# Point defects in crystals that contain sulfur: distance to the site's neighbours and change in volume per atom

Below are 11 point defects in crystals that contain sulfur. The distance to the site's neighbours and change in volume per atom shown for them are r2SCAN+D3(BJ) results from GPAW.

```
crystal    crystal structure                      defect  mean distance to neighbours (Å)  change in volume (%)
HfSeS                   P3m1  Al-doped, cell of 24 atoms                           2.5160                 −2.49
Mo2Se3S                 P3m1                    16.7% As                           2.5394                 −0.89
MoS2                P6_3/mmc                      25% Cu                           2.3048                 −0.29
BiSCl                   Pnma                       25% P                           2.6710                 −0.26
In2SeS                 P-6m2                      25% Cd                           2.5367                  0.41
ZrHf2SeS5               P3m1   I-doped, cell of 36 atoms                           2.9326                  0.93
Sn2Se3S                 P2/m                      25% Sb                           2.6953                  1.46
TaWSe2S2               P-6m2  Bi-doped, cell of 24 atoms                           2.9160                  1.50
Hf2Se3S                   Pm  Te-doped, cell of 24 atoms                           2.8688                  1.87
Pt3Se5S                   R3                      20% Bi                           2.7192                  1.90
TiSnSeS3                P3m1                    16.7% Bi                           3.0451                  4.42
```

- In the table, TiSnSeS3 with 16.7% Bi has the largest distance to the site's neighbours. That value is 3.0451 Å. At the other end sits MoS2 with 25% Cu, with 2.3048 Å.
- The distance to the site's neighbours and the change in volume per atom tend to move together. A larger distance to the site's neighbours usually comes with a larger change in volume per atom. There can be exceptions.
- I-doped ZrHf2SeS5 and Pt3Se5S with 20% Bi break the pattern. The distance to the site's neighbours of I-doped ZrHf2SeS5 is larger: 2.9326 Å against 2.7192 Å. But its change in volume per atom is smaller: 0.93 % against 1.90 %.